# Results for films with (111) faces: minimum direct gap and electron affinity

Listed below are 8 films with (111) faces with their minimum direct gap and electron affinity. All values were calculated with HSE06@PBE in GPAW. The calculations were done on structures that had previously been relaxed with LDA.

| crystal | crystal structure | film | minimum direct gap (eV) | electron affinity (eV) |
|---|---|---|---|---|
| Ag2O(111) | Pn-3m | 10.7 Å | 1.43 | 4.5 |
| Ag6SO2(111) | – | 8 Å, S at the surface | 2.13 | 4.2 |
| Ag6SeO2(111) | – | 8 Å, Se at the surface | 2.15 | 4.1 |
| K2S(111) | antifluorite | 4.2 Å | 3.01 | 1.1 |
| K2Se(111) | antifluorite | 12.9 Å | 3.04 | 1.1 |
| Cs2TeCl6(111) | Fm-3m | 17.4 Å | 3.34 | 3.2 |
| Cs2GeCl6(111) | Fm-3m | 22.8 Å | 3.44 | 4.1 |
| CaF2(111) | fluorite | 9.2 Å | 9.05 | 1.0 |

The largest electron affinity in the table is found for Ag2O(111) (4.5 eV), and the smallest for CaF2(111) (1.0 eV). A tendency can be seen for the minimum direct gap to be smaller where the electron affinity is larger.

An exception is seen with Cs2GeCl6(111) and K2S(111): Cs2GeCl6(111) has the larger electron affinity (4.1 eV against 1.1 eV), yet its minimum direct gap (3.44 eV) is larger than that of K2S(111) (3.01 eV). Averaged over the 3 crystals that contain oxygen, the electron affinity comes to 4.3 eV. The other crystals give a mean of 2.1 eV.